What follows is a table of change in volume per atom and maximum gap near the Fermi level for 11 point defects in crystals that contain gallium, computed with PBEsol in Quantum ESPRESSO 7.5.

| crystal | crystal structure | defect | change in volume (%) | max. gap near the Fermi level (eV) |
|---|---|---|---|---|
| InGaZnO4 | R3m | Sb-doped, cell of 28 atoms | 4.826 | 0.88 |
| K3GaO3 | C2/m | Ba-doped, cell of 28 atoms | 3.565 | 2.54 |
| Al2Ga2InN5 | Cm | 20% C | 2.756 | 0.79 |
| Al2GaInN4 | Pm | 12.5% Ge | 1.329 | 1.57 |
| GaInO3 | R3c | Ge-doped, cell of 40 atoms | 0.844 | 1.48 |
| GaN | Cmc2_1 | 6.25% C, −1.5% biaxial strain in the (11-20) plane | 0.514 | 1.93 |
| GaBAsP | R3m | Zn-doped, −1.2% biaxial strain in the (0001) plane, cell of 28 atoms | 0.372 | 0.35 |
| GaAl3N4 | Pm-3m | Mg-doped, cell of 32 atoms | 0.247 | 3.22 |
| Li2AlGaO4 | C2/m | Zn-doped, cell of 32 atoms | 0.116 | 4.39 |
| AlGa3P4 | P-42m | 8.33% Si, +2.4% biaxial strain in the (001) plane | -1.416 | 0.99 |
| GaIn2P3 | P3m1 | Zn-doped, cell of 24 atoms | -2.479 | 0.64 |

Comparing maximum gap near the Fermi level with change in volume per atom across the table, I don't see a clear pattern.